Calculated lattice parameter a, minimum optical phonon frequency and maximum zone-centre phonon frequency without LO shift for 14 crystals of space group F-43m that contain oxygen. Method: SevenNet-l3i5. Code: SevenNet. The mean atomic mass column comes from the formula, not from the calculations.

| crystal | a (Å) | mean atomic mass (u) | min. optical phonon at Γ (cm⁻¹) | max. phonon at Γ, no LO shift (cm⁻¹) |
|---|---|---|---|---|
| BaSrZrPbO6 | 8.5388 | 61.9 | −148.0 | 748.01 |
| BaSrTbTaO6 | 8.5041 | 66.1 | −145.9 | 817.04 |
| BaLaAgTeO6 | 8.4324 | 60.8 | −230.8 | 661.68 |
| SrCaHfPbO6 | 8.3766 | 60.9 | −203.9 | 816.29 |
| TlIO4 | 8.3691 | 65.9 | −122.8 | 799.80 |
| ZnAl4CdO8 | 8.3335 | 29.6 | 151.4 | 806.66 |
| BaSrTaInO6 | 8.3310 | 61.7 | −123.4 | 813.15 |
| CsSrNbWO6 | 8.2639 | 59.3 | 36.7 | 593.61 |
| KSrZrNbO6 | 8.2615 | 40.7 | −103.0 | 842.32 |
| HfSiO4 | 8.2485 | 45.1 | 39.3 | 1052.55 |
| BaSrHfTiO6 | 8.1595 | 54.7 | −36.3 | 787.67 |
| CsClO4 | 8.0784 | 38.7 | 27.8 | 1002.11 |
| BaLiLuTeO6 | 7.9673 | 54.3 | −291.9 | 720.35 |
| CaSeO4 | 7.4388 | 30.5 | −243.1 | 864.73 |

Most crystals here follow one pattern. The higher the mean atomic mass, the larger the lattice parameter a. A few break it. Compare BaSrHfTiO6 and ZnAl4CdO8. BaSrHfTiO6 has the higher mean atomic mass, 54.7 u against 29.6 u. But its lattice parameter a is smaller, 8.1595 Å against 8.3335 Å. For lattice parameter a, BaSrZrPbO6 is at the top with 8.5388 Å and CaSeO4 at the bottom with 7.4388 Å. Negative values in the phonon table are imaginary frequencies. The structure is not stable in this form.